**Results for crystals of three elements: Debye temperature, electronic permittivity and static permittivity**

Listed here are the Debye temperature, electronic permittivity and static permittivity of 11 crystals of three elements, as obtained from LDA calculations run in VASP. Mind that the mean atomic mass is not calculated here. It is fixed by the chemical formula.

\begin{tabular}{lrrrr}
\hline
crystal & elastic Debye temperature (K) & mean atomic mass (u) & electronic relative permittivity & static relative permittivity \\
\hline
BaTiO3 (R3m) & 480 & 47 & 6.3 & 82 \\
Sc2ZnO4 (spinel) & 619 & 31 & 4.6 & 16 \\
Ga2CS (P3m1) & 466 & 46 & 8.2 & 12 \\
AlIn3O6 (R3) & 512 & 47 & 4.5 & 12 \\
Mg3ZnO4 (P4/mmm) & 806 & 25 & 3.6 & 12 \\
Li2TeO3 (Cc) & 355 & 32 & 4.1 & 10 \\
CdZnS2 (P-4m2) & 281 & 60 & 6.4 & 9 \\
AlCuO2 (R-3m) & 638 & 31 & 5.6 & 9 \\
Rb2TeCl6 (Fm-3m) & 188 & 57 & 3.9 & 8 \\
KNaTe (P4/nmm) & 190 & 63 & 4.5 & 8 \\
SnSiO4 (Pc) & 339 & 35 & 3.0 & 8 \\
\hline
\end{tabular}

No crystal in the table exceeds the Debye temperature of Mg3ZnO4, which is 806 K, and none falls below that of Rb2TeCl6, which is 188 K. If one sorts the crystals by Debye temperature, the mean atomic mass mostly moves the other way: a higher Debye temperature tends to come with a lower mean atomic mass.

One exception is AlIn3O6. Its Debye temperature is higher than that of Li2TeO3 (512 K against 355 K), and still its mean atomic mass, at 47 u, is higher than that of Li2TeO3, at 32 u. Averaged over the 3 crystals that contain tellurium, the Debye temperature is 244 K. The remaining crystals give a mean of 518 K.